Calculated bulk modulus, Poisson's ratio and volume per atom for crystals that contain oxygen

This memo covers 9 crystals that contain oxygen. For each one the table gives bulk modulus, Poisson's ratio and volume per atom, as calculated with PBEsol in GPAW.

```
crystal    structure  bulk modulus (GPa)  Poisson's ratio  volume per atom (Å³)
CdGeO3          R-3c               205.6             0.30                10.385
ScTaSi2O8      I-4m2               230.7             0.30                10.428
ZrHfO4        I4_1/a               201.8             0.32                10.967
YAlO3           P3m1               101.4             0.35                11.812
Ba2WMoO6       Fm-3m               189.9             0.28                13.047
Ba2SrSO6       Fm-3m               125.5             0.28                13.543
Sr2BiSbO6       C2/m               130.7             0.34                14.664
SnSO           P2_13               109.5             0.41                15.582
CuAgBi2O4      P-6m2               102.4             0.42                17.631
```

Of all the crystals listed, CuAgBi2O4 has the largest volume per atom (17.631 Å³) and CdGeO3 the smallest (10.385 Å³). Sorting by volume per atom mostly sorts by bulk modulus in reverse: crystals with a larger volume per atom generally show a lower bulk modulus. Sr2BiSbO6 and YAlO3 are a case where it does not hold. Sr2BiSbO6 has 14.664 Å³ for volume per atom and YAlO3 has 11.812 Å³, yet the bulk modulus of Sr2BiSbO6 is higher, at 130.7 GPa against 101.4 GPa.